## Table of calculated maximum gap near the Fermi level and substitution energy for point defects in crystals that contain tin

Calculations with PBE, carried out in GPAW 26.7.0, provided the maximum gap near the Fermi level and substitution energy of the 11 point defects in crystals that contain tin given in the table.

```
crystal,crystal structure,defect,max. gap near the Fermi level (eV),substitution energy (eV)
Si3GeSn2N8,C2,"Al-doped, cell of 28 atoms",1.505,0.927
Si4SnC5,R3m,"N-doped, cell of 30 atoms",0.709,0.009
GeSn2N4,Pm,"C-doped, cell of 28 atoms",0.293,2.658
Si3SnC4,P3m1,"N-doped, cell of 32 atoms",0.771,-0.626
GeSn2Te2S,P3m1,"Sb-doped, cell of 24 atoms",0.364,0.597
Ba2TiSnO6,Fm-3m,"Ni-doped, cell of 40 atoms",1.552,4.330
Ge2Sn4Te5Se,P3m1,"Ag-doped, cell of 36 atoms",0.458,0.664
Li2CdSnS4,Pmn2_1,"As-doped, cell of 32 atoms",0.735,2.171
SiGe2Sn3C6,Cm,"B-doped, cell of 36 atoms",1.117,1.851
Cs2SnI6,Fm-3m,"Ge-doped, cell of 36 atoms",2.188,1.159
SnC7,P-43m,"Al-doped, cell of 32 atoms",1.509,-4.047
```

The maximum gap near the Fermi level is largest for Ge-doped Cs2SnI6 (2.188 eV) and smallest for C-doped GeSn2N4 (0.293 eV). When the crystals are compared by maximum gap near the Fermi level, no consistent trend in the substitution energy is observed. Although the maximum gaps near the Fermi level of Al-doped Si3GeSn2N8 and Al-doped SnC7 are almost equal, at 1.505 eV and 1.509 eV, their substitution energies are clearly different, at 0.927 eV and −4.047 eV.

The defects considered carry no charge, and the pure elements were taken as the reservoirs for exchanged atoms.